Crystals of space group P3m1 and their density of states near the Fermi level and mean nearest-neighbour distance

The table below covers 11 crystals of space group P3m1. The density of states near the Fermi level and mean nearest-neighbour distance in it were calculated with PBEsol, using VASP.

| crystal | DOS within 0.2 eV of the Fermi level (states/eV per atom) | mean nearest-neighbour distance (Å) |
|---|---|---|
| NbRuMo | 1.213 | 2.687 |
| In4Cu3Au | 0.357 | 2.662 |
| PdPtSbAs | 0.531 | 2.657 |
| Al3CoNiRh | 0.631 | 2.476 |
| CoNi2Pd3Si3 | 0.419 | 2.304 |
| ZrHfCO | 0.240 | 2.264 |
| In2CO | 0.192 | 2.185 |
| GaBAsP | 0.115 | 2.155 |
| SiSn3C2 | 0.299 | 2.124 |
| Ga3InAsN3 | 0.121 | 2.041 |
| Si3GeSnC3 | 0.154 | 1.985 |

- Among these crystals, NbRuMo has the largest mean nearest-neighbour distance, 2.687 Å, while Si3GeSnC3 has the smallest, 1.985 Å.
- So mean nearest-neighbour distance and density of states near the Fermi level tend to rise together, and a larger mean nearest-neighbour distance generally means a higher density of states near the Fermi level.
- Against the trend, In4Cu3Au has a larger mean nearest-neighbour distance than Al3CoNiRh, 2.662 Å against 2.476 Å, and a density of states near the Fermi level that is lower, 0.357 states/eV per atom against 0.631 states/eV per atom.
- We can write down one more exception with In2CO and SiSn3C2. The mean nearest-neighbour distance is larger for In2CO, 2.185 Å compared with 2.124 Å for SiSn3C2. For density of states near the Fermi level, though, the value of In2CO, 0.192 states/eV per atom, is lower than the value of SiSn3C2, 0.299 states/eV per atom.
- For NbRuMo and In4Cu3Au the mean nearest-neighbour distance hardly differs (2.687 Å and 2.662 Å), while the density of states near the Fermi level clearly does (1.213 states/eV per atom and 0.357 states/eV per atom).